Listed here are 7 crystals that contain zinc with their bulk modulus and band gap, as calculated with PBE in CP2K 2026.2.

```
crystal,bulk modulus (GPa),band gap (eV)
K4MnZnTe4 (I222),18.2,1.491
ZnHg2SeS2 (P3m1),51.2,0.000
Y4MgZnSe8 (F-43m),53.3,0.643
K2MgZnF6 (Fm-3m),66.2,5.422
ZnAl4Pd (I422),96.2,0.000
VZn3 (Cu3Au type),116.7,0.000
ZnSiO3 (Pnma),238.6,3.366
```

In this table the band gap and the bulk modulus show no clear relation. Measured band gaps are usually larger than those calculated with PBE.